We calculated the band gap, mean nearest-neighbour distance and density of states near the Fermi level of 15 films that contain oxygen with PBE, using the unnamed plane-wave code. The results are listed below.

```
crystal            crystal structure                     film  band gap (eV)  mean nearest-neighbour distance (Å)  DOS within 0.2 eV of the Fermi level (states/eV per atom)
TiNbO4(010)                     Cmmm                    3.4 Å           0.00                               1.9525                                                      0.499
VTeO(100)                       Cmmm                    6.4 Å           0.00                               2.0668                                                      0.437
Ba6Ca4Pd5O15(100)                  –  10 Å, Ca at the surface           0.00                               2.1908                                                      0.276
Ba2PdO3(100)                    Immm                    9.7 Å           0.00                               2.2081                                                      0.323
CuO(101)                           –    8 Å, O at the surface           0.00                               1.8770                                                      0.714
Ti2O(10-11)                        –  11 Å, Ti at the surface           0.00                               2.0949                                                      0.589
TiRuO4(100)                  P-42_1m                    4.7 Å           0.00                               1.8372                                                      1.002
IrO2(100)                          –   11 Å, O at the surface           0.00                               1.9685                                                      0.818
TiNb3O8(010)                    Cmmm                    6.9 Å           0.00                               1.9423                                                      0.707
RuBiO3(11-20)                    R3c                    5.8 Å           0.00                               2.0045                                                      0.669
Ti8Co2O5(10-11)                    –  11 Å, Co at the surface           0.00                               2.0561                                                      0.600
LiLaVO4(100)                  P4/nmm                    7.6 Å           0.00                               2.0051                                                      0.311
Ti4O5(100)                      I4/m                    6.6 Å           0.00                               1.9808                                                      0.396
La2CoRuO6(010)                P2_1/c                    8.6 Å           0.00                               2.0590                                                      0.537
Ru3W3Se2O10(100)                   –  10 Å, Se at the surface           0.00                               1.9994                                                      0.449
```

Compared pair by pair, the crystal whose density of states near the Fermi level is higher usually has the smaller mean nearest-neighbour distance. The tendency does not hold for Ti2O(10-11) and Ti4O5(100). Although Ti2O(10-11) has a higher density of states near the Fermi level (0.589 states/eV per atom against 0.396 states/eV per atom), its mean nearest-neighbour distance of 2.0949 Å is larger than the 1.9808 Å of Ti4O5(100).